**Volume per atom and Fermi velocity of crystals that contain carbon: calculated values**

Calculated values of the volume per atom and Fermi velocity are reported here for 7 crystals that contain carbon. All calculations were carried out in VASP at the PBEsol level.

| crystal | structure | volume per atom (Å³) | mean Fermi velocity (×10⁵ m/s) |
|---|---|---|---|
| TiTaCN | R3m | 10.2 | 6.8 |
| TaWC | P3m1 | 12.9 | 6.7 |
| SnC | NiAs type | 13.9 | 6.4 |
| NbWC | R3m | 13.0 | 5.1 |
| TaMoSnC | Pmm2 | 17.7 | 3.8 |
| NbMoSiC | R3m | 13.4 | 3.6 |
| LaScCO | R3m | 15.0 | 2.4 |

For TaMoSnC a volume per atom of 17.7 Å³ was obtained, the largest in the set, and for TiTaCN one of 10.2 Å³, the smallest. Where the Fermi velocity is higher, the volume per atom is mostly smaller. Against the trend, a higher Fermi velocity is found for SnC than for NbWC (6.4 ×10⁵ m/s and 5.1 ×10⁵ m/s), whereas the volume per atom of SnC is larger: 13.9 Å³, compared with 13.0 Å³.